Calculations with LMBJ in VASP provided the effective electron mass and minimum direct gap of the 6 crystals that contain sulfur in the table. Atomic positions and cell parameters were taken from earlier relaxations with r2SCAN. The mean atomic mass in the table is determined by the composition alone and is not an output of the calculations.

| crystal | structure | mean atomic mass (u) | electron mass (mₑ) | minimum direct gap (eV) |
|---|---|---|---|---|
| LiTaCu2S4 | P-42m | 55.40 | 1.451 | 2.42 |
| B2CS | I-42d | 16.42 | 0.379 | 2.39 |
| AgHgSI | Pmma | 116.86 | 0.368 | 2.20 |
| Li2GaInS4 | I-42m | 40.83 | 0.340 | 3.38 |
| SnS | Cmcm | 75.38 | 0.264 | 1.30 |
| GaInAu2S4 | I-42m | 88.34 | 0.119 | 0.46 |

In general, the minimum direct gap is larger where the effective electron mass is larger. B2CS and Li2GaInS4 do not follow this trend. B2CS has the larger effective electron mass (0.379 mₑ against 0.340 mₑ), but its minimum direct gap is smaller (2.39 eV against 3.38 eV). The effective electron mass ranges from 0.119 mₑ for GaInAu2S4 to 1.451 mₑ for LiTaCu2S4.